Shear modulus, formation energy and Poisson's ratio of crystals of space group P4/mmm that contain palladium

Using VASP with PBEsol, we obtained the shear modulus, formation energy and Poisson's ratio of 15 crystals of space group P4/mmm that contain palladium, listed below.

\begin{tabular}{lrrr}
\hline
crystal & shear modulus (GPa) & formation energy (eV/atom) & Poisson's ratio \\
\hline
CdPd & 45.9 & -0.409 & 0.35 \\
K2PdBr4 & 7.0 & -1.286 & 0.26 \\
HgPd & 38.0 & -0.231 & 0.38 \\
K2PdCl4 & 8.3 & -1.419 & 0.25 \\
PdGeO2 & 29.2 & -0.444 & 0.41 \\
Hf3Pd5 & 56.9 & -0.805 & 0.36 \\
Rb2PdBr4 & 6.5 & -1.303 & 0.25 \\
K2PdF4 & 13.1 & -2.173 & 0.27 \\
FeNiPd2 & 87.4 & -0.053 & 0.31 \\
NiPd2Sn & 72.7 & -0.405 & 0.32 \\
AgPd2Sn & 40.2 & -0.374 & 0.38 \\
CoPdSi4 & 52.8 & -0.460 & 0.35 \\
PdRu & 127.6 & 0.263 & 0.30 \\
HfAlPd2 & 41.0 & -0.787 & 0.39 \\
Zr2NiPd & 13.6 & -0.478 & 0.46 \\
\hline
\end{tabular}

In this set, the formation energy spans -2.173 eV/atom (K2PdF4) to 0.263 eV/atom (PdRu). The shear modulus and the formation energy broadly rise together: where the shear modulus is higher, the formation energy is mostly higher. The trend does not hold for Hf3Pd5 and HgPd. Although Hf3Pd5 has the higher shear modulus (56.9 GPa versus 38.0 GPa), its formation energy of -0.805 eV/atom is lower than the -0.231 eV/atom of HgPd.